Crystals that contain zirconium: volume per atom and density

Below are the volume per atom and density of 8 crystals that contain zirconium. We calculated them with PET-OMat-S, using UPET 0.3.1. The mean atomic mass is not a calculated result. It follows directly from the formula.

```
crystal	volume per atom (Å³)	density (g/cm³)	mean atomic mass (u)
SrZrVPbO6 (F-43m)	13.3	6.673	53
ZrHfV4 (Pmma)	16.4	7.972	79
ZrHf2Si2N5 (I4/mmm)	10.9	8.760	57
ZrOs2 (P6_3/mmc)	17.0	15.340	157
Zr3HfAl4N8 (P-3m1)	10.6	6.576	42
ZrS (WC type)	17.9	5.708	62
BaZrIr6Si4 (P6/mmm)	16.8	12.285	125
ZrHfCN (R3m)	12.4	9.927	74
```

Compare the volume per atom with the mean atomic mass. In most cases the crystal whose volume per atom is larger also has the higher mean atomic mass. Compare ZrS and ZrHfV4. ZrS has the larger volume per atom, 17.9 Å³ against 16.4 Å³. But its mean atomic mass, 62 u, is lower than the 79 u of ZrHfV4. For the 3 crystals that contain nitrogen, the volume per atom averages 11.3 Å³. For all the others it averages 16.3 Å³. The largest volume per atom belongs to ZrS, with 17.9 Å³. The smallest volume per atom belongs to Zr3HfAl4N8, with 10.6 Å³.